All entries in the table below, the elastic constant C11 and shear modulus of 16 crystals that contain sulfur, are results of calculations with SevenNet-0 performed in SevenNet 0.13.0.

```
crystal,structure,C11 (GPa),shear modulus (GPa)
Cd2SeS,R-3m,96.7,23
Ca4As2S,P3m1,40.1,7
Hg6Te3SeS2,P31m,44.1,6
Mg2Hg3SeS4,R3m,65.7,13
Ba2MgS3,P-6,69.8,14
NaCoCuS2,P3m1,85.1,21
Cd3HgSe2S2,P3m1,66.2,13
HfGeSO2,P4/mmm,394.4,57
BeCu3S4,P-43m,114.3,21
Zn2GaAgS4,I-42m,86.3,24
Zr4HfS10,I4/m,188.8,27
BaPbS2,R-3m,75.1,21
ScAgS2,P3m1,89.3,16
Zn3CdSeS3,R3m,100.4,23
EuZrS2F2,P4mm,150.8,46
MgAg2SiS4,I-4,67.3,14
```

As a rule, crystals with a higher shear modulus also tend to have a higher elastic constant C11, though the tendency is not strict. Compare Zn2GaAgS4 with BeCu3S4. Although Zn2GaAgS4 has the higher shear modulus (24 GPa versus 21 GPa), its elastic constant C11 of 86.3 GPa is lower than that of BeCu3S4, which is 114.3 GPa. The elastic constant C11 spans a range from 40.1 GPa for Ca4As2S to 394.4 GPa for HfGeSO2.